### Density and volume per atom for a set of crystals that contain palladium

The entries in the table are the density and volume per atom of 7 crystals that contain palladium, computed with CHGNet 0.3.0 in the chgnet package. No calculation enters the mean atomic mass. It follows from the formula of each crystal.

```
crystal     structure  mean atomic mass (u)  density (g/cm³)  volume per atom (Å³)
Li2PdO2          Immm                 30.46            4.694                 10.78
Co2PdSi6        P-3m1                 43.64            5.255                 13.79
PdSb2            Pa-3                116.65            8.203                 23.61
PdPtSiGe       P2_1/m                100.55           10.296                 16.22
Co2Cu4PdPt       P4mm                 84.19           11.054                 12.65
NiPdPtRu3        Pmm2                110.57           13.082                 14.03
AuPd3            Cmmm                129.06           13.357                 16.04
```

Of the crystals listed, PdSb2 has the largest volume per atom, 23.61 Å³, and Li2PdO2 the smallest, 10.78 Å³. On the whole, the volume per atom is larger where the mean atomic mass is higher. Co2Cu4PdPt and Co2PdSi6 show that the rule can fail. The mean atomic mass is higher for Co2Cu4PdPt (84.19 u) than for Co2PdSi6 (43.64 u), whereas the volume per atom is smaller for Co2Cu4PdPt (12.65 Å³) than for Co2PdSi6 (13.79 Å³).